Crystals of space group I4/mmm: density, maximum zone-centre phonon frequency without LO shift and minimum optical phonon frequency

For 10 crystals of space group I4/mmm, the density, maximum zone-centre phonon frequency without LO shift and minimum optical phonon frequency were computed at the PET-OMat-S level with UPET. The table gives the results.

```json
[
  {"crystal": "LiCu2Sb2", "density (g/cm³)": 5.9, "max. phonon at Γ, no LO shift (cm⁻¹)": 185.4, "min. optical phonon at Γ (cm⁻¹)": -98.5},
  {"crystal": "AlCu2Se2", "density (g/cm³)": 5.8, "max. phonon at Γ, no LO shift (cm⁻¹)": 186.0, "min. optical phonon at Γ (cm⁻¹)": -93.0},
  {"crystal": "Ag5Au4", "density (g/cm³)": 13.7, "max. phonon at Γ, no LO shift (cm⁻¹)": 141.0, "min. optical phonon at Γ (cm⁻¹)": 66.9},
  {"crystal": "ZrAu2", "density (g/cm³)": 14.1, "max. phonon at Γ, no LO shift (cm⁻¹)": 170.5, "min. optical phonon at Γ (cm⁻¹)": 95.8},
  {"crystal": "LaAl4", "density (g/cm³)": 3.8, "max. phonon at Γ, no LO shift (cm⁻¹)": 363.3, "min. optical phonon at Γ (cm⁻¹)": 101.9},
  {"crystal": "LaMo2B2", "density (g/cm³)": 7.3, "max. phonon at Γ, no LO shift (cm⁻¹)": 468.9, "min. optical phonon at Γ (cm⁻¹)": 109.1},
  {"crystal": "Fe4Co3Ni", "density (g/cm³)": 8.3, "max. phonon at Γ, no LO shift (cm⁻¹)": 273.1, "min. optical phonon at Γ (cm⁻¹)": 117.7},
  {"crystal": "NiAgRh2", "density (g/cm³)": 10.9, "max. phonon at Γ, no LO shift (cm⁻¹)": 231.9, "min. optical phonon at Γ (cm⁻¹)": 142.9},
  {"crystal": "Ti2VN3", "density (g/cm³)": 5.6, "max. phonon at Γ, no LO shift (cm⁻¹)": 587.5, "min. optical phonon at Γ (cm⁻¹)": 156.3},
  {"crystal": "NbAl3", "density (g/cm³)": 4.5, "max. phonon at Γ, no LO shift (cm⁻¹)": 349.9, "min. optical phonon at Γ (cm⁻¹)": 175.5}
]
```

As the minimum optical phonon frequency grows, the maximum zone-centre phonon frequency without LO shift tends to grow with it, though not in every case. NiAgRh2 and LaAl4 go against this tendency. NiAgRh2 has the higher minimum optical phonon frequency (142.9 cm⁻¹ against 101.9 cm⁻¹), yet its maximum zone-centre phonon frequency without LO shift, 231.9 cm⁻¹, is lower than that of LaAl4, 363.3 cm⁻¹. Likewise, Ag5Au4 has a higher minimum optical phonon frequency than LiCu2Sb2 (66.9 cm⁻¹ against -98.5 cm⁻¹), and still its maximum zone-centre phonon frequency without LO shift is lower: 141.0 cm⁻¹ for Ag5Au4, 185.4 cm⁻¹ for LiCu2Sb2. No crystal in the table exceeds the minimum optical phonon frequency of NbAl3, and none falls below that of LiCu2Sb2. In the phonon table, imaginary frequencies are written as negative numbers. Their presence means that this form of the structure is not stable.